**Table of mean nearest-neighbour distance and band gap for crystals that contain lithium**

Listed are 13 crystals that contain lithium with their mean nearest-neighbour distance and band gap, as calculated in VASP with mBEEF. The mean atomic mass was derived from the formula alone. The calculations did not settle whether all of these crystals can be made, and some have never been made.

<table>
<tr><th>crystal</th><th>mean nearest-neighbour distance (Å)</th><th>band gap (eV)</th><th>mean atomic mass (u)</th></tr>
<tr><td>LiAuIr2O6 (R3)</td><td>1.9679</td><td>0.00</td><td>68.43</td></tr>
<tr><td>LiAgIr2O6 (R3)</td><td>1.9742</td><td>0.00</td><td>59.52</td></tr>
<tr><td>LiCuIr2O6 (R3)</td><td>1.8944</td><td>0.00</td><td>55.09</td></tr>
<tr><td>NaLiIr2O6 (R3)</td><td>1.9559</td><td>0.00</td><td>51.04</td></tr>
<tr><td>LiCo2Ge (Heusler)</td><td>2.3830</td><td>0.00</td><td>49.36</td></tr>
<tr><td>LiGaSnS4 (I-4)</td><td>2.3241</td><td>2.82</td><td>46.23</td></tr>
<tr><td>LiNbO3 (R3c)</td><td>1.8922</td><td>4.19</td><td>29.57</td></tr>
<tr><td>LiAlS2 (P6_3/mmc)</td><td>2.2716</td><td>2.70</td><td>24.51</td></tr>
<tr><td>Li4GeO4 (Cmcm)</td><td>1.8352</td><td>5.23</td><td>18.27</td></tr>
<tr><td>Na5Li3 (Im-3m)</td><td>3.3754</td><td>0.00</td><td>16.97</td></tr>
<tr><td>NaLi2P (Heusler)</td><td>2.6655</td><td>2.18</td><td>16.96</td></tr>
<tr><td>Li3PO4 (Pmn2_1)</td><td>1.6812</td><td>7.31</td><td>14.47</td></tr>
<tr><td>LiN3 (C2/m)</td><td>1.4345</td><td>4.15</td><td>12.24</td></tr>
</table>

Where the band gap was larger, the mean atomic mass was mostly lower. LiGaSnS4 and Na5Li3 did not fit the tendency. LiGaSnS4 had the larger band gap, 2.82 eV against 0.00 eV, and still the higher mean atomic mass, 46.23 u against 16.97 u. Crystals that contain iridium, 4 in all, averaged 0.00 eV in band gap, against 3.18 eV for the remaining ones.